# Summary of transverse speed of sound and longitudinal speed of sound for crystals of four elements

The following table gives the transverse speed of sound and longitudinal speed of sound of 17 crystals of four elements, as calculated in MACE with MACE-MPA-0.

```json
[
  {"crystal": "HfGeN2O (Cc)", "transverse speed of sound (km/s)": 2.011, "longitudinal speed of sound (km/s)": 3.622},
  {"crystal": "Al8CoNiIr2 (C222)", "transverse speed of sound (km/s)": 2.837, "longitudinal speed of sound (km/s)": 4.724},
  {"crystal": "Ti5NiPb2B (Amm2)", "transverse speed of sound (km/s)": 2.390, "longitudinal speed of sound (km/s)": 4.663},
  {"crystal": "HfZn4SnO8 (P2/m)", "transverse speed of sound (km/s)": 2.916, "longitudinal speed of sound (km/s)": 5.831},
  {"crystal": "TiTaPb2O6 (Fm-3m)", "transverse speed of sound (km/s)": 2.642, "longitudinal speed of sound (km/s)": 5.129},
  {"crystal": "Ta2WMoC4 (Pmm2)", "transverse speed of sound (km/s)": 3.338, "longitudinal speed of sound (km/s)": 6.538},
  {"crystal": "TaW2Si4Ge2 (Cm)", "transverse speed of sound (km/s)": 3.874, "longitudinal speed of sound (km/s)": 6.472},
  {"crystal": "Ti6AlSnC2 (Fm-3m)", "transverse speed of sound (km/s)": 3.900, "longitudinal speed of sound (km/s)": 6.980},
  {"crystal": "ZrHf2Ti2N5 (R-3m)", "transverse speed of sound (km/s)": 3.795, "longitudinal speed of sound (km/s)": 6.867},
  {"crystal": "HgSnPb2Te4 (P2/m)", "transverse speed of sound (km/s)": 1.204, "longitudinal speed of sound (km/s)": 2.598},
  {"crystal": "BaSr2Sn3O9 (P-3m1)", "transverse speed of sound (km/s)": 3.546, "longitudinal speed of sound (km/s)": 6.183},
  {"crystal": "TaInSeS (Pmc2_1)", "transverse speed of sound (km/s)": 1.685, "longitudinal speed of sound (km/s)": 3.205},
  {"crystal": "Ga2In2GeO8 (C2/m)", "transverse speed of sound (km/s)": 3.146, "longitudinal speed of sound (km/s)": 6.072},
  {"crystal": "TaNb2Co8Mo (P-4m2)", "transverse speed of sound (km/s)": 2.751, "longitudinal speed of sound (km/s)": 5.713},
  {"crystal": "ZrHfTi2N4 (Cmme)", "transverse speed of sound (km/s)": 4.025, "longitudinal speed of sound (km/s)": 7.323},
  {"crystal": "Ba2ZrPbO6 (P4/mmm)", "transverse speed of sound (km/s)": 3.100, "longitudinal speed of sound (km/s)": 5.536},
  {"crystal": "Al2GaInO6 (R3)", "transverse speed of sound (km/s)": 4.142, "longitudinal speed of sound (km/s)": 7.629}
]
```

Of the crystals in the table, Al2GaInO6 has the highest transverse speed of sound, at 4.142 km/s, and HgSnPb2Te4 has the lowest, at 1.204 km/s. The transverse speed of sound and the longitudinal speed of sound mostly move in the same direction. A crystal with a higher transverse speed of sound usually also has a higher longitudinal speed of sound. Compare Al8CoNiIr2 and TiTaPb2O6: the transverse speed of sound is higher for Al8CoNiIr2 (2.837 km/s as opposed to 2.642 km/s), yet the longitudinal speed of sound of Al8CoNiIr2 is lower, at 4.724 km/s against 5.129 km/s. Averaged over the 4 crystals that contain lead, the transverse speed of sound is 2.334 km/s, compared with 3.228 km/s for the rest.